**Calculated values of band gap, electron affinity and ionisation energy for a set of films that contain lithium**

For this table we calculated the band gap, electron affinity and ionisation energy of 12 films that contain lithium, using PBE0@PBE as implemented in GPAW 26.7.0. Before these calculations, the crystal structures had been relaxed with PBEsol.

\begin{tabular}{lrrrrr}
\hline
crystal & crystal structure & film & band gap (eV) & electron affinity (eV) & ionisation energy (eV) \\
\hline
LiAsSe2(010) & Cc & 5.4 Å & 2.44 & 3.7 & 6.170 \\
LiBiO3(11-20) & R-3c & 10.8 Å & 1.95 & 7.1 & 9.094 \\
BaLiTeF(100) & P4/nmm & 4.5 Å & 3.65 & 2.0 & 5.692 \\
SrLi4P2(10-10) & R-3m & 6.1 Å & 1.35 & 2.5 & 3.811 \\
LiGaS2(11-20) & P3m1 & 11.4 Å & 3.45 & 3.5 & 6.980 \\
LiAlO2(11-20) & R-3m & 7.0 Å & 5.66 & 1.7 & 7.340 \\
CaLiAlF6(11-20) & P312 & 7.5 Å & 9.19 & 1.5 & 10.680 \\
Li2Se(111) & antifluorite & 13.7 Å & 4.73 & 0.8 & 5.548 \\
Li3PS4(100) & I-42m & 8.3 Å & 3.96 & 2.9 & 6.861 \\
KLiZnS2(100) & I-4m2 & 5.9 Å & 3.06 & 2.6 & 5.629 \\
Li4TaAlO6(010) & Amm2 & 10.3 Å & 5.95 & 0.8 & 6.781 \\
Li4PCl(11-20) & R-3m & 8.4 Å & 2.84 & 2.0 & 4.848 \\
\hline
\end{tabular}

On the whole, band gap and electron affinity move in opposite directions here: a larger band gap usually comes with a smaller electron affinity. An example that goes the other way: the band gap of Li3PS4(100) (3.96 eV) is larger than that of Li4PCl(11-20) (2.84 eV), and still Li3PS4(100) has a larger electron affinity, 2.9 eV compared with 2.0 eV. LiGaS2(11-20) and SrLi4P2(10-10) form another exception. The band gap of LiGaS2(11-20) is 3.45 eV and that of SrLi4P2(10-10) is 1.35 eV, so LiGaS2(11-20) has the larger band gap of the two. Its electron affinity, however, is larger: 3.5 eV for LiGaS2(11-20) against 2.5 eV for SrLi4P2(10-10).